The Debye temperature and shear modulus of crystals that contain tellurium

The table below lists the Debye temperature and shear modulus of 12 crystals that contain tellurium, all calculated with Stillinger-Weber in LAMMPS.

| crystal | elastic Debye temperature (K) | shear modulus (GPa) |
|---|---|---|
| Hg7Te5SeS (Cm) | 147.42 | 15.70 |
| ZnCdHg2Te4 (I-42m) | 164.18 | 17.16 |
| Hg4TeS3 (I-42m) | 181.28 | 20.84 |
| CdHgTeS (P3m1) | 189.82 | 21.06 |
| Cd4HgTe4S (Imm2) | 190.27 | 20.40 |
| Cd8Te7Se (Pmm2) | 195.43 | 20.91 |
| Cd6Te4SeS (P3) | 213.78 | 23.63 |
| Zn2Cd4Te4SeS (C2) | 218.83 | 23.33 |
| Cd4TeSeS2 (Amm2) | 263.20 | 31.29 |
| Zn3Cd5Te2Se2S4 (Cm) | 282.02 | 33.03 |
| Zn6TeSe3S2 (C2) | 303.23 | 33.20 |
| Zn3Cd2TeS4 (R3m) | 313.34 | 34.69 |

As a general trend, a crystal with a higher shear modulus tends to have a higher Debye temperature too. Compare Hg4TeS3 with Cd4HgTe4S. The shear modulus is 20.84 GPa for Hg4TeS3 and 20.40 GPa for Cd4HgTe4S, so Hg4TeS3 has the higher shear modulus, but its Debye temperature is lower: 181.28 K against 190.27 K. The 5 crystals that contain mercury have a mean shear modulus of 19.03 GPa, the others a mean of 28.58 GPa.